Calculated band gaps of crystals that contain oxygen

Calculations with PBEsol in GPAW give the band gaps of the 7 crystals that contain oxygen listed in the table below. All crystal structures were first relaxed with a different method, namely PBE, and then used in these calculations. Unlike the other columns, the mean atomic mass is not calculated but follows from the formula alone.

```
crystal,band gap (eV),mean atomic mass (u)
La2YScO6 (P3m1),3.5,50.8
Ba2NbBiO6 (P4/mmm),0.0,67.3
CdCoO2 (Pmmm),0.0,50.8
Li2TiMoO6 (Pmm2),1.2,25.4
ZrHfGeSnO6 (R3m),3.1,55.7
LiTaO3 (C2/m),4.2,47.2
BaSrTi2O6 (Fm-3m),1.7,41.7
```

Between the mean atomic mass and the band gap no clear relation can be seen in this table.

Band gaps calculated with PBEsol are usually smaller than measured ones.